**Comparing ionisation energy and minimum direct gap in films that contain lanthanum**

Let me start with what is in the table: 11 films that contain lanthanum and their ionisation energy and minimum direct gap, each value from a GPAW 26.7.0 calculation with HSE06@PBE. One thing to keep in mind is that the structures were relaxed beforehand with a different method, r2SCAN.

```
crystal,crystal structure,film,ionisation energy (eV),minimum direct gap (eV)
La2SO2(11-20),P-3m1,4.0 Å,5.277,4.11
NaLaO2(11-20),R-3m,7.2 Å,4.841,3.86
LaHS(100),P4/nmm,4.1 Å,5.868,3.74
LaCl3(0001),P6_3/m,8.7 Å,8.071,6.56
NaLaTe2(10-10),R-3m,7.9 Å,5.623,2.73
LaSO(110),Cmce,8.0 Å,4.385,3.16
LaAsTe(010),Pnma,8.3 Å,4.359,1.34
LaOF(0001),R-3m,20.1 Å,6.719,6.37
LaLuO3(11-20),P3m1,7.5 Å,5.473,4.65
CaLaAlO4(100),I4mm,7.4 Å,5.928,4.67
LaTaO4(010),P2/c,11.3 Å,7.885,6.08
```

As a rough rule in this table, a larger minimum direct gap goes along with a higher ionisation energy, with some exceptions. Not every pair fits. With 3.86 eV, NaLaO2(11-20) has a larger minimum direct gap than NaLaTe2(10-10) (2.73 eV), and still its ionisation energy of 4.841 eV is lower than that of NaLaTe2(10-10), 5.623 eV.